Point defects in crystals that contain selenium, calculated distance to the site's neighbours and maximum gap near the Fermi level

This table holds calculated distance to the site's neighbours and maximum gap near the Fermi level for 18 point defects in crystals that contain selenium. The method was r2SCAN, and the program was the unnamed code.

| crystal | crystal structure | defect | mean distance to neighbours (Å) | max. gap near the Fermi level (eV) |
|---|---|---|---|---|
| MgZnSe2 | P3m1 | Al-doped, cell of 36 atoms | 2.4689 | 2.159 |
| MgCdSeS | Pmm2 | Br-doped, cell of 32 atoms | 2.8347 | 2.025 |
| Zn5HgSeS5 | P3m1 | P-doped, cell of 48 atoms | 2.3101 | 1.397 |
| ZnCd5Se2S4 | Cm | Br-doped, cell of 24 atoms | 2.8500 | 1.342 |
| SrYCuSe3 | Cmcm | 16.7% Pd | 2.5934 | 1.320 |
| Zn4BeTe2Se3 | Imm2 | Ga-doped, cell of 30 atoms | 2.6510 | 1.270 |
| BaLiAgGeSe4 | I-4 | In-doped, cell of 32 atoms | 2.5653 | 1.240 |
| MgPb5Se4S2 | C2/m | Sb-doped, cell of 48 atoms | 2.9302 | 0.994 |
| K2SeS2 | Cmc2_1 | P-doped, cell of 30 atoms | 2.0877 | 0.978 |
| Al4SeC2S | I-4 | Sb-doped, cell of 64 atoms | 2.5808 | 0.946 |
| ScInSe2 | R3m | Br-doped, cell of 28 atoms | 2.8136 | 0.858 |
| PbSe | rock salt | Gd-doped, cell of 32 atoms | 2.9515 | 0.771 |
| Pb3SeS2 | I4/mmm | I-doped, cell of 30 atoms | 3.2820 | 0.760 |
| CaHgGeSe3 | P-6 | Ga-doped, cell of 36 atoms | 2.3061 | 0.754 |
| MoSe2 | – | 12.5% P, sheet | 2.3775 | 0.557 |
| GaCuSe2 | I-42d | Zn-doped, cell of 40 atoms | 2.4661 | 0.464 |
| InHgPSe | R3m | 14.3% Ga | 2.4119 | 0.256 |
| Cu2ZnSnSe4 | I-4 | Ir-doped, cell of 32 atoms | 2.3975 | 0.218 |

Of all entries, I-doped Pb3SeS2 shows the largest distance to the site's neighbours, 3.2820 Å. At the other end is P-doped K2SeS2, with 2.0877 Å. Plotted against the distance to the site's neighbours, the maximum gap near the Fermi level shows no clear pattern. Distance to the site's neighbours: 2.8347 Å for Br-doped MgCdSeS, 2.8136 Å for Br-doped ScInSe2. Maximum gap near the Fermi level: 2.025 eV and 0.858 eV. Close in the first, clearly apart in the second. Mean distance to the site's neighbours: 3.0546 Å for the 3 crystals that contain lead, 2.5143 Å for the others.